Here we look at 15 zinc-doped crystals. For each one, the table gives the substitution energy, distance to the site's neighbours and maximum gap near the Fermi level, calculated with r2SCAN using the unnamed plane-wave code.

\begin{tabular}{lrrrrr}
\hline
crystal & crystal structure & defect & substitution energy (eV) & mean distance to neighbours (Å) & max. gap near the Fermi level (eV) \\
\hline
InCuTe2 & I-42d & Zn-doped, cell of 32 atoms & 0.3 & 2.67 & 0.35 \\
AlIn5As6 & Cm & Zn-doped, cell of 24 atoms & 0.7 & 2.47 & 0.48 \\
BaSi2 & Pnma & Zn-doped, cell of 48 atoms & 1.2 & 2.71 & 0.79 \\
In6AsP5 & C222 & Zn-doped, cell of 24 atoms & 0.8 & 2.42 & 0.94 \\
CdTe & wurtzite & Zn-doped, cell of 36 atoms & 0.1 & 2.68 & 1.23 \\
MgHgS2 & Cm & Zn-doped, cell of 32 atoms & 1.4 & 2.35 & 1.42 \\
AlGaInP3 & P3m1 & Zn-doped, cell of 24 atoms & 1.5 & 2.38 & 1.58 \\
Al5As2P3 & I-4m2 & Zn-doped, cell of 50 atoms & 1.6 & 2.44 & 1.67 \\
Ge3N4 & P6\_3/m & Zn-doped, cell of 42 atoms & 3.4 & 1.94 & 1.76 \\
Al2AsP & P-4m2 & Zn-doped, cell of 32 atoms & 1.7 & 2.39 & 1.77 \\
Ga2HgS4 & I-4 & Zn-doped, cell of 35 atoms & -1.4 & 2.36 & 2.19 \\
ScAl2GaN4 & Pm & Zn-doped, cell of 32 atoms & 2.7 & 2.00 & 3.34 \\
AgBC4N4 & P-43m & Zn-doped, cell of 40 atoms & 3.2 & 1.99 & 4.37 \\
Si3N4 & P31c & Zn-doped, cell of 28 atoms & 6.6 & 1.92 & 4.62 \\
Al2O3 & Pbcn & Zn-doped, cell of 40 atoms & 6.1 & 2.04 & 5.81 \\
\hline
\end{tabular}

Among these crystals, the distance to the site's neighbours is largest for Zn-doped BaSi2, where it reaches 2.71 Å. It is smallest for Zn-doped Si3N4, at 1.92 Å. There is a tendency in the table: where the maximum gap near the Fermi level is larger, the distance to the site's neighbours is usually smaller. It is a tendency, not a strict law, so some crystals may not follow it. Zn-doped Al2AsP does not follow this pattern. Its maximum gap near the Fermi level of 1.77 eV is larger than the 1.42 eV of Zn-doped MgHgS2, yet its distance to the site's neighbours, 2.39 Å, is larger than that of Zn-doped MgHgS2 (2.35 Å). We treat the defects as neutral, and we give their energies for an exchange of atoms with the pure elements.